The table lists the change in volume per atom and substitution energy of 7 gallium-doped crystals that contain tin, calculated with SevenNet-0 in SevenNet.

```
crystal	crystal structure	defect	change in volume (%)	substitution energy (eV)
Si3Sn	P-4m2	Ga-doped, cell of 32 atoms	-1.1	-0.3
GeSn3O8	P2	Ga-doped, cell of 24 atoms	-1.7	1.0
GeSn	zinc blende	Ga-doped, cell of 32 atoms	-1.8	-0.2
TaSn2	I4/mcm	Ga-doped, cell of 24 atoms	-1.2	0.0
Mo3Sn	Pm-3n	Ga-doped, cell of 32 atoms	-1.0	-0.7
Si10GeSn5	P2	Ga-doped, cell of 32 atoms	-1.3	-0.3
CsRbSnI6	F-43m	Ga-doped, cell of 36 atoms	-1.5	0.3
```

In general, the change in volume per atom is smaller where the substitution energy is higher. One deviation concerns Ga-doped CsRbSnI6 and Ga-doped GeSn: with 0.3 eV against −0.2 eV, Ga-doped CsRbSnI6 has the higher substitution energy, yet its change in volume per atom, −1.5 %, is larger than the −1.8 % of Ga-doped GeSn. Ga-doped Mo3Sn has the largest change in volume per atom of all entries, −1.0 %, while Ga-doped GeSn has the smallest change in volume per atom, −1.8 %. For the 3 crystals that contain germanium, the mean change in volume per atom is −1.6 %. For the remaining crystals it is −1.2 %.